Volume per atom and density across crystals that contain rhenium

For this table we took 7 crystals that contain rhenium and ran PBE calculations in VASP 6.6.1 to get their volume per atom and density. The mean atomic mass column came from the formulas, not from the calculations.

| crystal | volume per atom (Å³) | mean atomic mass (u) | density (g/cm³) |
|---|---|---|---|
| Y2TlRe (R-3m) | 25.1 | 142 | 9.4 |
| MgRe (P3m1) | 21.3 | 105 | 8.2 |
| ReSb (NiAs type) | 20.7 | 154 | 12.4 |
| SrRe3 (P6/mmm) | 18.9 | 162 | 14.2 |
| ScRe (Pmma) | 17.7 | 116 | 10.9 |
| ZnRe (WC type) | 14.6 | 126 | 14.3 |
| LiRe3 (Fm-3m) | 14.0 | 141 | 16.7 |

On the whole, volume per atom and density pulled in opposite directions here. Where the volume per atom was larger, the density was mostly lower. An exception we marked was Y2TlRe. Its volume per atom of 25.1 Å³ was larger than the 21.3 Å³ of MgRe, but its density of 9.4 g/cm³ came out higher than the 8.2 g/cm³ of MgRe.

Although Y2TlRe had the larger volume per atom, it was the denser of the two. Its atoms weighed 142 u on average, while those of MgRe weighed 105 u, and that accounted for the difference. The largest volume per atom in the table belonged to Y2TlRe (25.1 Å³), and the smallest volume per atom belonged to LiRe3 (14.0 Å³).

Volumes from PBE are usually a bit larger than measured ones, and the densities correspondingly a bit too low.